# Calculated outward shift of the neighbours, defect formation energy and maximum shift of a host atom for point defects in crystals that contain aluminium

This table covers 9 point defects in crystals that contain aluminium. It gives their outward shift of the neighbours, defect formation energy and maximum shift of a host atom, calculated with PBE. The program was VASP 6.6.1.

| crystal | crystal structure | defect | mean outward shift of neighbours (Å) | defect formation energy (eV) | max. shift of a host atom (Å) |
|---|---|---|---|---|---|
| Al2Ga3P3N2 | R3m | Ga-on-Al antisite (next to 1 N), cell of 30 atoms | 0.026 | 0.81 | 0.026 |
| GaAl3As4 | P2/m | Al vacancy (site 1 of 3), cell of 31 atoms | 0.002 | 1.53 | 0.176 |
| AlGa5N6 | Cm | N vacancy (site 2 of 6), cell of 35 atoms | −0.056 | 3.68 | 0.074 |
| MgAlGaO4 | R3m | Al-on-Ga antisite, cell of 28 atoms | −0.056 | −3.20 | 0.065 |
| AlAs | I-4m2 | Al vacancy, +1.5% biaxial strain in the (001) plane, cell of 31 atoms | −0.057 | 3.13 | 0.064 |
| Al3Ga2Sb2As3 | Cm | Al-on-Sb antisite (next to 3 Al and 1 Ga), cell of 30 atoms | −0.089 | 2.11 | 0.159 |
| YScAlN3 | P3m1 | Al-on-Y antisite, cell of 24 atoms | −0.111 | 1.39 | 0.471 |
| GaAlP2 | R3m | P vacancy (next to 3 Al and 1 Ga), cell of 27 atoms | −0.184 | 4.09 | 0.205 |
| Al5In2P7 | R3m | In vacancy (site 1 of 2), cell of 41 atoms | −0.286 | 3.59 | 0.424 |

The outward shift of the neighbours and the maximum shift of a host atom tend to move in opposite directions. A larger outward shift of the neighbours usually comes with a smaller maximum shift of a host atom. Compare the Al vacancy in GaAl3As4 and the Al vacancy in AlAs. The outward shift of the neighbours of the Al vacancy in GaAl3As4 is larger: 0.002 Å against −0.057 Å. But its maximum shift of a host atom is larger: 0.176 Å against 0.064 Å. The mean maximum shift of a host atom is 0.117 Å for the 6 crystals that contain gallium, and 0.320 Å for the rest. The largest maximum shift of a host atom belongs to the Al-on-Y antisite in YScAlN3, at 0.471 Å. The smallest maximum shift of a host atom belongs to the Ga-on-Al antisite in Al2Ga3P3N2, at 0.026 Å. Each defect is neutral. Its energy assumes atoms are exchanged with the pure elements.